Listed below are 11 crystals of two elements with their volume per atom and elastic constant C12, each worked out in UPET 0.3.1 with PET-OMat-S.

| crystal | structure | volume per atom (Å³) | C12 (GPa) |
|---|---|---|---|
| LaAs | rock salt | 29.7 | 21.7 |
| Cd7Pd3 | Im-3m | 21.8 | 52.4 |
| KF | rock salt | 19.9 | 13.8 |
| LiTa3 | Pm-3n | 17.2 | 67.3 |
| NbP | WC type | 16.2 | 117.0 |
| Ti3Cu | Pm-3n | 15.5 | 59.1 |
| Ga2Mo3 | P4/mbm | 15.4 | 274.5 |
| MnPt4 | I4/mmm | 15.2 | 80.0 |
| Nb4C5 | I4/m | 12.3 | 101.3 |
| Co2Mo | P6_3/mmc | 12.0 | 117.6 |
| CoNi | P4/mmm | 10.8 | 75.8 |

As a rule of thumb, the elastic constant C12 tends to be lower where the volume per atom is larger. There are exceptions. Ga2Mo3 goes against this: its volume per atom is larger than that of CoNi (15.4 Å³ against 10.8 Å³), yet its elastic constant C12 is higher (274.5 GPa against 75.8 GPa). NbP and MnPt4 also go against the trend: NbP has the larger volume per atom (16.2 Å³ against 15.2 Å³), yet its elastic constant C12 of 117.0 GPa is higher than the 80.0 GPa of MnPt4. Ti3Cu and Ga2Mo3 are almost twins in volume per atom (15.5 Å³ and 15.4 Å³) but not in elastic constant C12, where they reach 59.1 GPa and 274.5 GPa.